**Calculated Young's modulus, minimum direct gap and bulk modulus for crystals that contain antimony**

What follows is a table of 16 crystals that contain antimony. The Young's modulus, minimum direct gap and bulk modulus in it were calculated at the r2SCAN level with GPAW 26.7.0.

```
crystal       structure  Young's modulus (GPa)  minimum direct gap (eV)  bulk modulus (GPa)
Li3SbS4           P-43m                  14.95                     3.21                  10
KSnSb            P6_3mc                  37.75                     0.60                  24
NaSnSb           P6_3mc                  38.98                     0.59                  26
NaLi5Sb2           P3m1                  51.27                     1.90                  28
GaAlSb2           P-4m2                  84.09                     0.92                  55
GaAlSb2             R3m                  84.01                     0.71                  55
Ga3SbAs2          I-4m2                 103.78                     0.50                  66
Ga4SbAs3          P-43m                 106.89                     0.48                  68
Ga3SbP2            P3m1                 114.47                     0.19                  74
AlGa2SbP2          P3m1                 113.90                     0.33                  75
YPdSb      half-Heusler                 122.37                     1.16                  96
YNiSb      half-Heusler                 152.70                     1.32                  98
LiScRhSb          F-43m                 150.17                     1.29                 114
ScPtSb     half-Heusler                 153.25                     1.11                 122
NbFeSb     half-Heusler                 227.64                     1.39                 178
TaFeSb     half-Heusler                 250.02                     1.70                 188
```

Bulk modulus and Young's modulus broadly move in the same direction in this set: a higher bulk modulus tends to come with a higher Young's modulus. Compare AlGa2SbP2 with Ga3SbP2. Although AlGa2SbP2 has the higher bulk modulus, 75 GPa against 74 GPa, its Young's modulus of 113.90 GPa is lower than that of Ga3SbP2, 114.47 GPa. Of all the entries, Li3SbS4 has the lowest Young's modulus (14.95 GPa), while TaFeSb has the highest (250.02 GPa).